# Net spin moment per atom and density of states near the Fermi level of crystals that contain manganese

The net spin moment per atom and density of states near the Fermi level given here for 10 crystals that contain manganese were obtained by calculation, using PBEsol as implemented in SIESTA 5.4.2. Structural relaxation was done beforehand with r2SCAN, and the values here were calculated on those structures.

```json
[
  {"crystal": "MnCo2Pb", "structure": "Heusler", "net moment per atom (μB)": 1.29, "DOS within 0.2 eV of the Fermi level (states/eV per atom)": 0.4},
  {"crystal": "MnCo5Pd2", "structure": "I4/mmm", "net moment per atom (μB)": 1.60, "DOS within 0.2 eV of the Fermi level (states/eV per atom)": 1.1},
  {"crystal": "SrMn2BiO6", "structure": "I4mm", "net moment per atom (μB)": 0.70, "DOS within 0.2 eV of the Fermi level (states/eV per atom)": 0.1},
  {"crystal": "MnFe2Pt5", "structure": "I4/mmm", "net moment per atom (μB)": 1.49, "DOS within 0.2 eV of the Fermi level (states/eV per atom)": 0.9},
  {"crystal": "Ba2MnMoO6", "structure": "Fm-3m", "net moment per atom (μB)": 0.48, "DOS within 0.2 eV of the Fermi level (states/eV per atom)": 0.2},
  {"crystal": "Mn3Pb", "structure": "Cu3Au type", "net moment per atom (μB)": 2.75, "DOS within 0.2 eV of the Fermi level (states/eV per atom)": 1.4},
  {"crystal": "MnInCo2", "structure": "Heusler", "net moment per atom (μB)": 1.18, "DOS within 0.2 eV of the Fermi level (states/eV per atom)": 1.1},
  {"crystal": "MnCo5Pt2", "structure": "I4/mmm", "net moment per atom (μB)": 1.58, "DOS within 0.2 eV of the Fermi level (states/eV per atom)": 1.2},
  {"crystal": "Mn4AlInB4", "structure": "Cmmm", "net moment per atom (μB)": 0.56, "DOS within 0.2 eV of the Fermi level (states/eV per atom)": 0.9},
  {"crystal": "La2MnAlSe6", "structure": "Fm-3m", "net moment per atom (μB)": 0.40, "DOS within 0.2 eV of the Fermi level (states/eV per atom)": 0.2}
]
```

In most cases, a crystal whose net spin moment per atom is larger also has a density of states near the Fermi level that is higher, although there are exceptions. Not every pair follows the trend. MnFe2Pt5, whose net spin moment per atom is larger than that of MnInCo2 (1.49 μB versus 1.18 μB), has a density of states near the Fermi level of 0.9 states/eV per atom, which is lower than the 1.1 states/eV per atom found for MnInCo2. The largest net spin moment per atom in the table belongs to Mn3Pb, at 2.75 μB. The smallest belongs to La2MnAlSe6, at 0.40 μB.